None of the numbers in this table were measured. They are the work function and density of states near the Fermi level of 9 films that contain yttrium, computed with PBEsol in VASP 6.6.1. These calculations start from structures that had already been relaxed, using PBE rather than the method applied here.

| crystal | crystal structure | film | work function (eV) | DOS within 0.2 eV of the Fermi level (states/eV per atom) |
|---|---|---|---|---|
| YCo2B2(101) | I4/mmm | 13.3 Å | 4.878 | 0.5 |
| YPt2Si2(100) | P4/nmm | 6.3 Å | 4.454 | 0.7 |
| LiYGa4(11-20) | P-6m2 | 8.7 Å | 4.263 | 0.6 |
| YVSi2(110) | Pmc2_1 | 9.2 Å | 3.979 | 0.9 |
| YMnAs2(100) | P4/nmm | 7.7 Å | 3.905 | 0.6 |
| LiYAlSi2(100) | Imm2 | 6.0 Å | 3.875 | 0.5 |
| YCu(110) | CsCl type | 14.7 Å | 3.302 | 0.8 |
| YGe(001) | Cmcm | 11.9 Å | 3.285 | 0.5 |
| YNi(001) | Pnma | 5.5 Å | 3.035 | 0.6 |

- Among these crystals, no consistent link between the work function and the density of states near the Fermi level stands out.
- The work function ranges from 3.035 eV for YNi(001) up to 4.878 eV for YCo2B2(101).
- Compare YCu(110) and YGe(001). Their work function hardly differs, at 3.302 eV and 3.285 eV, while their density of states near the Fermi level is clearly apart, at 0.8 states/eV per atom and 0.5 states/eV per atom.